For 10 films with (110) faces, the work function and maximum atomic spin moment given below were obtained from r2SCAN calculations performed with the unnamed code. Structural relaxation had been carried out beforehand using PBE.

| crystal | crystal structure | film | work function (eV) | max. spin moment of an atom (μB) |
|---|---|---|---|---|
| Hf3V3S4O8(110) | – | 7 Å, S at the surface | 6.24 | 1.48 |
| Co2Ir(110) | – | 8 Å, Ir at the surface | 5.15 | 2.01 |
| NiMoSi(110) | half-Heusler | 9.9 Å | 4.93 | 1.03 |
| FeCo(110) | – | 8 Å, Fe at the surface | 4.90 | 3.15 |
| CoAu(110) | P4/mmm | 3.9 Å | 4.88 | 2.04 |
| Ni3Pt(110) | C2/m | 8.8 Å | 4.88 | 1.00 |
| Mn2AlGa(110) | Pmmm | 10.9 Å | 4.64 | 3.55 |
| Co(110) | – | 8 Å, Co at the surface | 4.54 | 2.05 |
| GdScSi2(110) | Amm2 | 8.4 Å | 3.65 | 7.14 |
| SrEuO2(110) | P4/mmm | 5.1 Å | 2.10 | 6.54 |

Among the crystals considered, GdScSi2(110) has the largest maximum atomic spin moment (7.14 μB) and Ni3Pt(110) the smallest (1.00 μB). Crystals with a larger work function tend to have a smaller maximum atomic spin moment. One departure from the trend involves Co2Ir(110) and Ni3Pt(110): Co2Ir(110) has the larger work function of the two (5.15 eV versus 4.88 eV) but the larger maximum atomic spin moment (2.01 μB versus 1.00 μB).